Listed below are 6 crystals that contain aluminium together with their volume per atom and formation energy. These quantities were computed at the PET-MAD-S 1.6 level, and UPET 0.3.1 was used for all calculations.

\begin{tabular}{lrrr}
\hline
crystal & structure & volume per atom (Å³) & formation energy (eV/atom) \\
\hline
AlSbP2 & R3m & 26.669 & -0.1542 \\
Al3Sb2P & I-4m2 & 26.255 & -0.3518 \\
LaAlHg2 & Heusler & 24.036 & -0.3974 \\
Al2CuRh & P3m1 & 13.964 & -0.2298 \\
Al4CuRu & Cmmm & 13.913 & -0.3623 \\
TiAl3N4 & P-43m & 10.894 & -1.5239 \\
\hline
\end{tabular}

Of all entries, AlSbP2 shows the largest volume per atom (26.669 Å³) and TiAl3N4 the smallest (10.894 Å³). Crystals with a higher formation energy tend to have a larger volume per atom as well. A deviation is observed for Al2CuRh compared with Al3Sb2P. Its formation energy is higher (-0.2298 eV/atom against -0.3518 eV/atom), but its volume per atom (13.964 Å³) is smaller than that of Al3Sb2P (26.255 Å³).